## Mean nearest-neighbour distance, work function and surface energy of films with (001) faces that contain silicon

Here are the calculated mean nearest-neighbour distance, work function and surface energy of 9 films with (001) faces that contain silicon. Method: r2SCAN, run in VASP.

| crystal | crystal structure | film | mean nearest-neighbour distance (Å) | work function (eV) | surface energy (J/m²) |
|---|---|---|---|---|---|
| PtRuSiGe(001) | P2_1 | 4.9 Å | 2.38 | 4.525 | 1.552 |
| OsSi(001) | P2_13 | 4.8 Å | 2.43 | 5.045 | 2.671 |
| NbIrSi(001) | Pnma | 3.6 Å | 2.43 | 4.234 | 2.646 |
| Ru2SiGe(001) | P2_1 | 4.8 Å | 2.43 | 4.716 | 2.188 |
| TiSi(001) | Pnma | 9.9 Å | 2.46 | 4.120 | 2.572 |
| TiSiGe(001) | P2/c | 6.3 Å | 2.47 | 4.719 | 1.563 |
| W2MoSi6(001) | C222 | 19.8 Å | 2.52 | 4.164 | 2.091 |
| SrSi2(001) | P4_132 | 9.7 Å | 2.64 | 3.580 | 0.938 |
| YbSi(001) | Cmcm | 11.5 Å | 2.72 | 3.478 | 0.945 |

Where the work function is larger, the mean nearest-neighbour distance is usually smaller. The trend fails for TiSiGe(001) and NbIrSi(001). TiSiGe(001) has the larger work function of the two, 4.719 eV against 4.234 eV. Still, its mean nearest-neighbour distance is larger, at 2.47 Å against 2.43 Å. YbSi(001) has the largest mean nearest-neighbour distance, at 2.72 Å. PtRuSiGe(001) has the smallest mean nearest-neighbour distance, at 2.38 Å.